In the table below are the band gaps of 18 crystals of space group P-6m2 that contain oxygen. These values were not taken from elsewhere but calculated by us with LAK in VASP. The structures used here were relaxed beforehand with PBEsol. The column for mean atomic mass is derived from the formulas alone and required no calculation. Whether each of these crystals can be prepared is not something the calculations can answer, and a number of them exist only on paper.

```
crystal    band gap (eV)  mean atomic mass (u)
SiGeO4             4.681                  27.5
HfGeO4             4.680                  52.5
TiGeO4             4.651                  30.7
Y2ScAlO6           3.720                  34.6
Y2AgAuO4           2.967                  68.3
GeSnO4             2.905                  42.6
AlGaIn2O6          2.769                  42.2
Sc2AgAuO4          2.089                  57.3
Cs6CuAuO2          1.789                 109.0
Sc2TiN2O2          0.808                  28.3
Ga2AgAuO4          0.251                  63.5
In2AgAuO4          0.186                  74.8
Na2NbCuO4          0.000                  33.3
NbCuAg2O4          0.000                  54.5
Sc2RuN2O2          0.000                  35.9
La2MoN2O2          0.000                  62.0
In2NiSnO6          0.000                  50.3
Sc2WN2O2           0.000                  47.7
```

If we group together the 4 crystals that contain germanium, their mean band gap comes to 4.229 eV, while the other crystals average 1.041 eV. We see no clear relation between the band gap and the mean atomic mass in this table.